# Band gaps of crystals of space group P3m1

Let's look at 10 crystals of space group P3m1. We use GPAW 26.7.0 with PBE0@PBE to calculate their band gaps, and the table sums them up. The geometry comes from another method: we relax each crystal structure with LDA before computing anything else. The formula alone fixes the mean atomic mass, so that column needs no calculation.

```
crystal    band gap (eV)  mean atomic mass (u)
Mg2ZnCdO4          3.231                  36.3
MgCdTe2            2.928                  98.0
Al2InP3            2.569                  43.6
Al2InAs3           2.399                  65.6
LiBS2              2.389                  20.5
GaInP2             2.172                  61.6
Al2InSb3           2.126                  89.0
Zn2CdO3            2.084                  48.5
GaIn2N3            1.732                  56.9
Si3Ge              1.511                  39.2
```

Band gap goes up and down with no clear relation to mean atomic mass in these crystals.